The table below lists the mean nearest-neighbour distance and surface energy of 6 films with (11-20) faces, all calculated with rigid-ion Morse in LAMMPS.

| crystal | crystal structure | film | mean nearest-neighbour distance (Å) | surface energy (J/m²) |
|---|---|---|---|---|
| CaZnO2(11-20) | R-3m | 6.4 Å | 2.13 | 1.302 |
| ZnSnO3(11-20) | R3c | 5.4 Å | 1.96 | 1.860 |
| SrCaO2(11-20) | P-6m2 | 5.1 Å | 2.34 | 1.175 |
| Al2O3(11-20) | R3m | 7.5 Å | 1.75 | 2.502 |
| TiZnO3(11-20) | R3c | 5.1 Å | 1.87 | 1.636 |
| MgZnO2(11-20) | R-3m | 9.0 Å | 2.04 | 1.970 |

Of the crystals listed, Al2O3(11-20) has the highest surface energy, 2.502 J/m², and SrCaO2(11-20) the lowest, 1.175 J/m². Crystals with a higher surface energy tend to have a smaller mean nearest-neighbour distance, although the trend is not without exceptions. MgZnO2(11-20) and TiZnO3(11-20) show that the rule can fail. The surface energy is higher for MgZnO2(11-20) (1.970 J/m²) than for TiZnO3(11-20) (1.636 J/m²), whereas the mean nearest-neighbour distance is larger for MgZnO2(11-20) (2.04 Å) than for TiZnO3(11-20) (1.87 Å).